Calculated values of substitution energy, change in volume per atom and distance to the site's neighbours for point defects in crystals that contain silicon

The table below lists the substitution energy, change in volume per atom and distance to the site's neighbours of 9 point defects in crystals that contain silicon, as they were calculated with MACE-MPA-0 in MACE 0.3.16.

```
crystal   crystal structure                                                             defect  substitution energy (eV)  change in volume (%)  mean distance to neighbours (Å)
SiGe                   R-3m                                          O-doped, cell of 28 atoms                    -1.146                 -1.78                           2.3344
Si8Ge3C5                P-4                                          N-doped, cell of 32 atoms                    -0.771                  0.06                           2.0381
TiTaSi2                Immm  As-doped, +1% biaxial strain in the (010) plane, cell of 32 atoms                     0.236                  0.99                           2.8871
Si                  diamond                                         Al-doped, cell of 32 atoms                     0.499                  1.06                           2.4542
SiGe6C                 P3m1                                         Bi-doped, cell of 32 atoms                     1.050                  2.54                           2.6262
NiSi                   Pnma                                         Sn-doped, cell of 32 atoms                     1.266                  2.62                           2.5744
SiC                     R3m                                          P-doped, cell of 40 atoms                     1.280                 -0.39                           1.8400
CoNiSi4                R-3m                                         Cu-doped, cell of 24 atoms                     2.036                  1.35                           2.4160
HfPtSi                 Pnma                                         In-doped, cell of 24 atoms                     2.055                  2.68                           2.8048
```

Where the change in volume per atom was larger, the substitution energy was mostly higher too. This did not hold for Al-doped Si and P-doped SiC. The change in volume per atom of Al-doped Si was larger (1.06 % against -0.39 %), while its substitution energy was lower (0.499 eV against 1.280 eV). Similarly, Sn-doped NiSi showed a larger change in volume per atom than Cu-doped CoNiSi4 (2.62 % and 1.35 %, respectively) and nevertheless a substitution energy that was lower (1.266 eV and 2.036 eV). Splitting the table into the 3 crystals that contain germanium and the rest gave mean values of the substitution energy of -0.289 eV and 1.229 eV, respectively.

All defects were treated as neutral. Their energies were given for atoms exchanged with the pure elements.